### Results for crystals of three elements: density, Poisson's ratio and elastic constant C11

In the table below are the density, Poisson's ratio and elastic constant C11 of 15 crystals of three elements. These values were not taken from elsewhere but calculated by us with EAM in LAMMPS.

```
crystal,structure,density (g/cm³),Poisson's ratio,C11 (GPa)
TaW5Mo2,I4/mmm,16.681,0.2915,456
TiPtMo2,P4_2/mmc,11.029,0.3338,348
AlCoNi,P3m1,6.827,0.3344,317
Co5Ni4Ag,P3m1,9.009,0.3362,243
Fe3Co4Pt,P4/mmm,10.911,0.3411,261
ZrTiCu2,P4/mmm,7.204,0.3447,138
Fe2CoNi,P4mm,8.374,0.3523,253
FeCo2Pd,P4/mmm,9.401,0.3528,201
FeCo2Pd2,R3m,9.962,0.3543,273
Al2Cu4Pt,R3m,8.880,0.3558,147
Fe8CoNi3,P-3m1,8.251,0.3662,241
CoCuAg,P3m1,9.311,0.3681,199
Co2Cu2Ag,R-3m,9.067,0.3708,189
Fe2Ni3Pt3,P-4m2,14.886,0.3754,230
CoNi2Mo,F-43m,9.023,0.3925,161
```

Among these crystals, CoNi2Mo has the highest Poisson's ratio, at 0.3925, while TaW5Mo2 has the lowest, at 0.2915. Looking across the table, the elastic constant C11 and the Poisson's ratio mostly move in opposite directions, so that a higher elastic constant C11 usually comes with a lower Poisson's ratio. The comparison between Fe2Ni3Pt3 and ZrTiCu2 runs the other way. Although the elastic constant C11 of Fe2Ni3Pt3 is higher, at 230 GPa against 138 GPa, its Poisson's ratio is higher, at 0.3754 against 0.3447.